## Density of states near the Fermi level, change in volume per atom and distance to the site's neighbours of point defects in crystals that contain rhodium: calculated values

Using the unnamed code with r2SCAN, I calculated the density of states near the Fermi level, change in volume per atom and distance to the site's neighbours of 8 point defects in crystals that contain rhodium, and these are the values.

```
crystal   crystal structure                      defect  DOS within 0.4 eV of the Fermi level (states/eV per atom)  change in volume (%)  mean distance to neighbours (Å)
Cr3Rh                 Pm-3n  Au-doped, cell of 32 atoms                                                       1.32                   1.0                           2.6383
AlRh              CsCl type  Pt-doped, cell of 32 atoms                                                       0.36                   0.5                           2.6151
LaRhSi3                I4mm                      20% Pd                                                       0.32                   0.4                           2.4469
Al4Ni3Rh             P4/mmm  Mn-doped, cell of 32 atoms                                                       0.46                   0.0                           2.4612
CuRh2Si             Heusler  Ru-doped, cell of 32 atoms                                                       0.49                   0.0                           2.5159
Rh                      fcc                      3.7% V                                                       1.20                  -0.3                           2.6400
MgRh6As4              P-6m2  Fe-doped, cell of 33 atoms                                                       0.47                  -0.8                           2.3499
HfRh3            Cu3Au type  Ti-doped, cell of 32 atoms                                                       0.85                  -0.9                           2.7229
```

Crystals with a larger distance to the site's neighbours mostly have a higher density of states near the Fermi level as well. An exception to this tendency: Pt-doped AlRh has a distance to the site's neighbours of 2.6151 Å, above the 2.3499 Å of Fe-doped MgRh6As4, but its density of states near the Fermi level (0.36 states/eV per atom) is lower than that of Fe-doped MgRh6As4 (0.47 states/eV per atom). The largest distance to the site's neighbours I found is that of Ti-doped HfRh3 (2.7229 Å). The smallest distance to the site's neighbours is that of Fe-doped MgRh6As4 (2.3499 Å).